# Calculated values of density and lattice parameter a for crystals of the Cu3Au type that contain platinum

Using SevenNet with SevenNet-l3i5, I obtained the density and lattice parameter a of 16 crystals of the Cu3Au type that contain platinum, listed in the table below. I derived the mean atomic mass from the chemical formula, not from the calculations.

```
crystal  mean atomic mass (u)  density (g/cm³)  a (Å)
Pt3Pb                  198.11            18.62  4.135
PtW3                   186.65            19.40  3.998
InPt3                  175.01            17.45  4.054
CdPt3                  174.41            17.46  4.048
ZrPt3                  169.12            16.85  4.055
YPt3                   168.54            15.90  4.129
ZnPt3                  162.66            17.72  3.936
CuPt3                  162.20            18.13  3.902
NiPt3                  160.98            18.33  3.878
FePt3                  160.27            17.99  3.897
TiPt3                  158.28            17.04  3.951
AlPt3                  153.06            16.83  3.924
Pd3Pt                  128.59            13.81  3.955
Cu3Pt                   96.43            12.40  3.724
Ni3Pt                   92.79            12.68  3.649
Fe3Pt                   90.65            11.52  3.739
```

In general, the mean atomic mass is higher where the density is higher, though not in every case. The tendency does not hold for NiPt3 and InPt3. The density of NiPt3 is higher (18.33 g/cm³, against 17.45 g/cm³ for InPt3). Its mean atomic mass is lower (160.98 u, against 175.01 u). I attribute the lower density of InPt3 to the space its atoms occupy. Its volume per atom is 16.66 Å³, while that of NiPt3 is 14.58 Å³, and this difference more than offsets the higher mean atomic mass of InPt3. In this set, the density is highest for PtW3 and lowest for Fe3Pt.